## Films with (100) faces: density of states near the Fermi level and work function

Below, 9 films with (100) faces are listed together with their density of states near the Fermi level and work function. All values were obtained from calculations with BLYP in SIESTA. The structures used had been relaxed beforehand with r2SCAN.

<table>
<tr><th>crystal</th><th>crystal structure</th><th>film</th><th>DOS within 0.2 eV of the Fermi level (states/eV per atom)</th><th>work function (eV)</th></tr>
<tr><td>Sr2AlO4(100)</td><td>I4/mmm</td><td>9.4 Å</td><td>0.93</td><td>4.432</td></tr>
<tr><td>TaPd8(100)</td><td>I4/mmm</td><td>16.5 Å</td><td>0.83</td><td>4.307</td></tr>
<tr><td>TiNbO4(100)</td><td>I-4m2</td><td>3.9 Å</td><td>0.46</td><td>3.670</td></tr>
<tr><td>Sr2Cu3O5(100)</td><td>Cmmm</td><td>5.8 Å</td><td>0.39</td><td>3.462</td></tr>
<tr><td>Ta2Ni3(100)</td><td>P4/nmm</td><td>7.8 Å</td><td>1.02</td><td>3.376</td></tr>
<tr><td>Sc2AlSi2(100)</td><td>P4/mbm</td><td>16.4 Å</td><td>0.48</td><td>2.821</td></tr>
<tr><td>Ti5MoN6(100)</td><td>C2/m</td><td>4.5 Å</td><td>0.74</td><td>2.797</td></tr>
<tr><td>La4InTe3(100)</td><td>I4/mmm</td><td>16.0 Å</td><td>0.49</td><td>2.464</td></tr>
<tr><td>BaSi(100)</td><td>Cmcm</td><td>4.9 Å</td><td>0.79</td><td>-0.108</td></tr>
</table>

Values of work function extend from -0.108 eV, calculated for BaSi(100), up to 4.432 eV, calculated for Sr2AlO4(100). The work function shows no clear dependence on the density of states near the Fermi level among these crystals. For the 3 crystals that contain oxygen, the mean work function amounts to 3.855 eV. For all others it is 2.610 eV.